# Crystals that contain selenium compared by degrees of spin polarisation near the Fermi level

For 8 crystals that contain selenium, the degrees of spin polarisation near the Fermi level were calculated with LDA, using Quantum ESPRESSO, and the results are collected in the following table. The column of mean atomic mass is obtained from the formula of each crystal rather than from the calculations.

```
crystal,structure,mean atomic mass (u),degree of spin polarisation (%)
FeHSe2,Pnnm,53.7,9.49
MnHgSeS,R3m,91.6,27.11
Mn3SeS2,Immm,51.3,30.48
FeNiSe2,P-4m2,68.1,30.58
MnHgTeSe,R-3m,115.5,31.38
MnFeSe2,P-4m2,67.2,31.67
Cr2TeSe,P4mm,77.6,32.44
Li2CrSe2,P-4m2,44.8,98.45
```

The mean atomic mass and the degree of spin polarisation near the Fermi level show no discernible correlation here.